### Films with (11-20) faces that contain carbon and their mean nearest-neighbour distance and surface energy

We calculated the mean nearest-neighbour distance and surface energy of 14 films with (11-20) faces that contain carbon with r2SCAN, using VASP, and the results are collected in the table.

| crystal | crystal structure | film | mean nearest-neighbour distance (Å) | surface energy (J/m²) |
|---|---|---|---|---|
| Ge3Sn2C(11-20) | P3m1 | 7.9 Å | 2.2774 | 0.8 |
| Nb2PC(11-20) | P6_3/mmc | 8.2 Å | 2.2399 | 2.6 |
| Hf2TiCN2(11-20) | P3m1 | 7.9 Å | 2.1122 | 3.2 |
| TaMoC2(11-20) | P-6m2 | 7.4 Å | 2.1105 | 3.1 |
| Rb2PtC2(11-20) | P-3m1 | 11.0 Å | 2.0882 | 0.4 |
| TaNbC2(11-20) | P-6m2 | 5.5 Å | 2.0779 | 2.3 |
| LiMoC2(11-20) | R-3m | 4.6 Å | 2.0400 | 1.7 |
| NbVC(11-20) | P3m1 | 6.0 Å | 2.0154 | 3.3 |
| Si3C(11-20) | P3m1 | 5.1 Å | 1.9414 | 1.0 |
| ZrSiC2(11-20) | R3m | 4.9 Å | 1.9302 | 1.7 |
| Si2GeSnC2(11-20) | P3m1 | 3.5 Å | 1.9260 | 0.9 |
| NbSi3C4(11-20) | R3m | 7.8 Å | 1.8597 | 2.3 |
| LiBC(11-20) | P6_3/mmc | 8.2 Å | 1.7443 | 2.9 |
| BaMgC2O6(11-20) | R-3m | 10.1 Å | 1.4989 | 0.9 |

We see no systematic link between the surface energy and the mean nearest-neighbour distance among these crystals. No crystal in the table exceeds Ge3Sn2C(11-20) in mean nearest-neighbour distance, which reaches 2.2774 Å there, and none falls below BaMgC2O6(11-20), at 1.4989 Å.